**Lanthanum vacancies: maximum shift of a host atom and defect formation energy**

We look at 13 lanthanum vacancies. Their maximum shift of a host atom and defect formation energy were calculated with MACE-MPA-0. The code was MACE.

```
crystal	crystal structure	defect	max. shift of a host atom (Å)	defect formation energy (eV)
LaYO3	P2/m	La vacancy, cell of 29 atoms	1.882	9.59
NaLaZr2O6	Imm2	La vacancy, cell of 39 atoms	0.388	10.43
SrLaCuO4	I4mm	La vacancy, cell of 34 atoms	0.327	9.80
La2H5	I4_1/amd	La vacancy, cell of 27 atoms	0.324	2.86
LaZnPd2	P6_3/mmc	La vacancy, cell of 31 atoms	0.271	3.48
LaCuSeO	P4/nmm	La vacancy, cell of 31 atoms	0.252	7.81
LaTe3	–	La vacancy, sheet, cell of 31 atoms	0.165	1.37
La2SiGe	Amm2	La vacancy (15-fold site), cell of 31 atoms	0.162	2.53
LaSn3	Cu3Au type	La vacancy, cell of 31 atoms	0.149	2.76
LaAs	rock salt	La vacancy, cell of 53 atoms	0.140	2.78
LaCo2P2	I4/mmm	La vacancy, cell of 24 atoms	0.107	3.73
LaFeSi	P4/nmm	La vacancy, cell of 23 atoms	0.083	2.66
La	fcc	La vacancy, cell of 35 atoms	0.024	1.38
```

The largest maximum shift of a host atom in the table belongs to the La vacancy in LaYO3. The smallest belongs to the La vacancy in La. As a rule, a higher defect formation energy comes with a larger maximum shift of a host atom. The rule is not strict. The La vacancy in LaCo2P2 and the La vacancy in LaTe3 are one exception. The defect formation energy of the La vacancy in LaCo2P2 is higher (3.73 eV against 1.37 eV). But its maximum shift of a host atom is smaller (0.107 Å against 0.165 Å). Two conventions apply. The defects are neutral, and atoms are exchanged with the pure elements.